Using UPET with PET-OMat-S, the outward shift of the neighbours and defect formation energy were calculated for 17 point defects in crystals that contain mercury, and the results are gathered in the table.

| crystal | crystal structure | defect | mean outward shift of neighbours (Å) | defect formation energy (eV) |
|---|---|---|---|---|
| MnHg | CsCl type | Hg vacancy, cell of 31 atoms | -0.054 | 0.923 |
| HgZnTe2 | P-4m2 | Te vacancy, cell of 31 atoms | -0.129 | 1.598 |
| ZnHgSe2 | R3m | Hg-on-Zn antisite, cell of 28 atoms | 0.175 | 0.939 |
| Mg2CdHgTe4 | Pm | Te-on-Hg antisite, cell of 32 atoms | 0.199 | 1.471 |
| Mg2Zn2HgTe5 | R3m | Mg-on-Te antisite (site 1 of 5), cell of 30 atoms | -0.033 | 2.200 |
| HgRu2Si | P4/mmm | Ru-on-Si antisite, cell of 32 atoms | 0.099 | 2.507 |
| ZnHg3Te2Se2 | Cm | Te-on-Zn antisite, cell of 32 atoms | 0.232 | 1.817 |
| Zr4CuHg | P4/mmm | Zr-on-Hg antisite, cell of 24 atoms | -0.005 | 0.794 |
| Mg2ZnCd4HgTe8 | Imm2 | Mg vacancy (site 1 of 2), cell of 31 atoms | -0.180 | 3.125 |
| Zn3HgTe4 | P3m1 | Hg-on-Zn antisite (site 1 of 3), cell of 32 atoms | 0.135 | 0.683 |
| Cd2HgS3 | I-4m2 | S-on-Hg antisite, +1% biaxial strain in the (001) plane, cell of 30 atoms | -0.034 | 2.181 |
| Hg2TeS | P6_3mc | S vacancy, cell of 31 atoms | -0.149 | 0.729 |
| ZnCdHgS3 | P3m1 | S vacancy (next to 3 Cd and 1 Hg), +2% biaxial strain in the (0001) plane, cell of 23 atoms | -0.232 | 1.688 |
| CdHgS2 | Cm | Hg vacancy (site 2 of 3), cell of 35 atoms | -0.142 | 2.393 |
| Hg2AsI | R3m | I vacancy, cell of 27 atoms | 0.433 | 1.579 |
| Zn2CdHgS4 | P3m1 | Zn vacancy (site 2 of 2), cell of 31 atoms | 0.025 | 3.740 |
| ZnHgS2 | R3m | S-on-Hg antisite, cell of 28 atoms | -0.051 | 2.420 |

The outward shift of the neighbours spans from -0.232 Å for the S vacancy in ZnCdHgS3 up to 0.433 Å for the I vacancy in Hg2AsI. Knowing the outward shift of the neighbours of a crystal here tells us little about its defect formation energy. Of the crystals in the table, 6 contain sulfur. Their mean outward shift of the neighbours is -0.097 Å, against 0.079 Å for the others. All defects considered here are neutral. Their energies are for atoms exchanged with the pure elements.